# Mean nearest-neighbour distance, formation energy and band gap across crystals that contain yttrium, computed values

The values in the table are computed ones: the mean nearest-neighbour distance, formation energy and band gap of 7 crystals that contain yttrium, from r2SCAN runs in the unnamed plane-wave code.

| crystal | structure | mean nearest-neighbour distance (Å) | formation energy (eV/atom) | band gap (eV) |
|---|---|---|---|---|
| Y2Ga8Cu | P4/mmm | 2.756 | -0.416 | 0.0 |
| YScTaNbO8 | P2 | 1.959 | -3.447 | 4.2 |
| Y2Cu2SeSO2 | Imma | 2.325 | -2.226 | 1.8 |
| Y5In3O12 | P1 | 2.181 | -3.066 | 3.7 |
| YAlN2 | C2/m | 2.029 | -1.387 | 0.9 |
| Y3NbO7 | Pnma | 2.089 | -3.643 | 3.5 |
| YPt6B2 | P6/mmm | 2.237 | -0.766 | 0.0 |

For the 4 crystals that contain oxygen, the band gap averages 3.3 eV, compared with 0.3 eV for all the others. Most crystals with a higher formation energy show a smaller band gap, but this holds as a tendency rather than a rule. The tendency does not hold for YScTaNbO8 and Y3NbO7. The formation energy of YScTaNbO8 is higher, -3.447 eV/atom compared with -3.643 eV/atom, but its band gap, 4.2 eV, is larger than that of Y3NbO7, 3.5 eV.